This table lists the formation energy, minimum optical phonon frequency, mean nearest-neighbour distance and density of 9 crystals of space group P4/mmm, calculated with SevenNet-l3i5 in SevenNet 0.13.0.

```
crystal	formation energy (eV/atom)	min. optical phonon at Γ (cm⁻¹)	mean nearest-neighbour distance (Å)	density (g/cm³)
ScVNi2	-0.3030	149.67	2.5726	6.3
Sc2ZnPb	-0.3776	74.00	2.9806	7.0
Ba2TiSnSe6	-1.1464	-134.62	2.7962	5.3
ZrSiGe2O6	-1.7737	-417.02	2.0023	4.9
Sr2LaNbO6	-2.6769	-315.46	2.2737	5.1
Sr3Ti2SnO9	-2.8165	-178.38	2.1406	5.4
RbLaTi2O6	-3.0069	-148.51	2.1310	5.5
Sm2TiAlO6	-3.1149	-61.94	2.0431	6.9
LaYSc2O6	-3.2036	-204.23	2.1841	5.2
```

As a tendency, the minimum optical phonon frequency is higher for crystals whose density is higher. Sc2ZnPb and ScVNi2 run against the tendency: with a density of 7.0 g/cm³ against 6.3 g/cm³, Sc2ZnPb has the higher density, whereas its minimum optical phonon frequency, 74.00 cm⁻¹ against 149.67 cm⁻¹, is lower. Values of the minimum optical phonon frequency lie between −417.02 cm⁻¹, for ZrSiGe2O6, and 149.67 cm⁻¹, for ScVNi2. Of the crystals listed, 6 contain oxygen. Their mean minimum optical phonon frequency is −220.92 cm⁻¹, against 29.68 cm⁻¹ for the remainder. In the phonon tables, a negative frequency denotes an imaginary frequency, which indicates that the structure is not stable in the form given.